What follows are the calculated band gap, volume per atom and density of 7 crystals of space group Cm. The method was GFN1-xTB, and the program was tblite.

| crystal | band gap (eV) | volume per atom (Å³) | density (g/cm³) |
|---|---|---|---|
| NbMo2S6 | 0.00 | 16.90 | 5.21 |
| Si4Ge3Sn | 0.00 | 23.81 | 3.91 |
| Si3Ge13 | 0.23 | 23.89 | 4.47 |
| InB4P5 | 0.44 | 14.30 | 3.63 |
| GaB4P5 | 1.17 | 13.85 | 3.21 |
| AlB4P5 | 1.31 | 13.67 | 2.73 |
| GeC7 | 1.79 | 7.17 | 4.54 |

In AlB4P5 1.31 eV, GaB4P5 1.17 eV, InB4P5 0.44 eV, a single element moves down its group. The band gap drops steadily along the way. There is a clear tendency here. The band gap is usually smaller when the volume per atom is larger. The tendency does not hold for Si3Ge13 and NbMo2S6. Of the two, Si3Ge13 has the larger volume per atom, at 23.89 Å³ compared with 16.90 Å³. But its band gap of 0.23 eV is larger than the 0.00 eV of NbMo2S6.